**Maximum gap near the Fermi level and maximum atomic spin moment of point defects in crystals that contain oxygen**

What follows are calculated maximum gap near the Fermi level and maximum atomic spin moment for 8 point defects in crystals that contain oxygen. I did the calculations in SIESTA at the PBE level. The crystal structures I started from were relaxed with PBEsol.

```
crystal  crystal structure                                            defect  max. gap near the Fermi level (eV)  max. spin moment of an atom (μB)
YVO4              I4_1/amd                 V-on-Y antisite, cell of 36 atoms                                 1.5                               1.8
Si2GeO6                 C2                      Ge vacancy, cell of 35 atoms                                 3.4                               0.9
ZrO2                P2_1/c                      Zr vacancy, cell of 23 atoms                                 3.1                               0.8
SiO2                P3_221                                           16.7% N                                 4.1                               0.7
HfO2                rutile                                             25% N                                 1.9                               0.7
HfSnO4                Cmmm  6.25% N, −0.8% biaxial strain in the (010) plane                                 1.2                               0.7
LiAlO2                R-3m                      Al vacancy, cell of 27 atoms                                 6.2                               0.4
AlAgO2            P6_3/mmc  12.5% Hg, +1% biaxial strain in the (0001) plane                                 0.6                               0.2
```

The spread in maximum atomic spin moment is set by the V-on-Y antisite in YVO4, at 1.8 μB, and AlAgO2 with 12.5% Hg, at 0.2 μB. I looked for a trend between maximum gap near the Fermi level and maximum atomic spin moment, but the values look scattered.